Calculated change in volume per atom and distance to the site's neighbours of 7 point defects in crystals that contain phosphorus are collected in the table. All values were obtained with PBEsol in VASP 6.6.1.

```
crystal     crystal structure                      defect  change in volume (%)  mean distance to neighbours (Å)
Ca3PI3                 I4_132  Te-doped, cell of 28 atoms                 -0.19                            3.094
GaIn2AsP2                P3m1                      25% Te                  8.88                            2.763
AlTlAsP                  Pmm2  Sn-doped, cell of 32 atoms                  2.23                            2.690
Ga3InAs2P2                R3m  Se-doped, cell of 32 atoms                  1.98                            2.628
Al3In2AsP4                R3m  Sn-doped, cell of 40 atoms                 -0.09                            2.529
Ga2AsP                    R3m  Ge-doped, cell of 32 atoms                  0.07                            2.411
Ga3InP4                   R3m                       25% S                  2.06                            2.388
```

Across these crystals, the distance to the site's neighbours does not follow the change in volume per atom in any clear way. The largest distance to the site's neighbours in the set belongs to Te-doped Ca3PI3, at 3.094 Å, while Ga3InP4 with 25% S has the smallest distance to the site's neighbours, at 2.388 Å.